The following table gives the product of resistivity and mean free path, Drude plasma energy, phonon-limited resistivity at 300 K and electron–phonon coupling constant of 14 crystals of two elements. Every value in it was calculated with r2SCAN in the unnamed plane-wave code.

| crystal | structure | resistivity × mean free path (×10⁻¹⁶ Ω m²) | Drude plasma energy (eV) | resistivity from phonons at 300 K (μΩ cm) | electron–phonon coupling λ |
|---|---|---|---|---|---|
| Ta3In | P4/mmm | 16.552 | 3.9 | 27.73 | 0.341 |
| LuAu2 | I4/mmm | 15.631 | 5.2 | 8.28 | 0.184 |
| Ti2Ag | I4/mmm | 14.801 | 4.0 | 22.38 | 0.306 |
| LuH2 | fluorite | 13.936 | 5.3 | 14.02 | 0.334 |
| Ir2W | Cmcm | 12.416 | 4.4 | 21.59 | 0.379 |
| VSi2 | I4/mmm | 11.404 | 5.0 | 11.21 | 0.263 |
| In3Au2 | P-3m1 | 10.729 | 7.6 | 15.72 | 0.784 |
| LuS | rock salt | 9.369 | 7.4 | 27.18 | 0.894 |
| AuSn | P2_1/m | 8.786 | 8.5 | 13.21 | 0.800 |
| AgPt | WC type | 8.675 | 7.2 | 4.43 | 0.234 |
| AgPt3 | I4/mmm | 7.681 | 5.2 | 22.85 | 0.627 |
| TiW3 | P4/mmm | 7.167 | 7.0 | 7.33 | 0.319 |
| Al5Ag | Pmmm | 7.125 | 9.5 | 5.30 | 0.455 |
| Rh2Ir | Immm | 4.419 | 8.4 | 6.73 | 0.417 |

Of the crystals in the table, Ta3In has the largest product of resistivity and mean free path (16.552 ×10⁻¹⁶ Ω m²) and Rh2Ir the smallest (4.419 ×10⁻¹⁶ Ω m²). If I compare two crystals from the table, the one with the larger product of resistivity and mean free path more often than not has the lower Drude plasma energy.

Not every pair fits. For In3Au2 and AgPt3 the product of resistivity and mean free path is 10.729 ×10⁻¹⁶ Ω m² and 7.681 ×10⁻¹⁶ Ω m², the Drude plasma energy 7.6 eV and 5.2 eV, so In3Au2 has the higher Drude plasma energy in spite of its larger product of resistivity and mean free path. With 7.167 ×10⁻¹⁶ Ω m² and 7.125 ×10⁻¹⁶ Ω m², TiW3 and Al5Ag are almost equal in product of resistivity and mean free path. Their Drude plasma energy, however, is 7.0 eV and 9.5 eV.